Below are 8 crystals of the WC type. Their density, formation energy and lattice parameter a come from calculations with MACE-MPA-0, run in MACE 0.3.16. One column needs no calculation at all. The mean atomic mass comes straight from the chemical formula.

```
crystal  density (g/cm³)  mean atomic mass (u)  formation energy (eV/atom)   a (Å)
ErLu                9.53                   171                        0.00  3.5356
LuTe                9.06                   151                       -1.17  3.9925
CuPt               15.34                   129                       -0.14  2.7274
MoSb                9.26                   109                        0.26  3.5778
GaN                 6.85                    42                        0.28  2.9527
TiAl                3.77                    37                       -0.26  2.8729
AlN                 3.75                    20                       -0.71  2.8408
BN                  3.58                    12                        1.20  2.4622
```

Most crystals with a higher mean atomic mass also have a larger lattice parameter a. This is a tendency, not a strict rule. Not every pair fits. Compare CuPt (mean atomic mass 129 u, lattice parameter a 2.7274 Å) with GaN (mean atomic mass 42 u, lattice parameter a 2.9527 Å). The mean atomic mass is higher for CuPt, and yet the lattice parameter a is smaller. The series BN 2.4622 Å, AlN 2.8408 Å, GaN 2.9527 Å follows one element down its group. Step by step, the lattice parameter a rises. LuTe has the largest lattice parameter a in the table, 3.9925 Å. At the other end, BN has the smallest lattice parameter a, 2.4622 Å.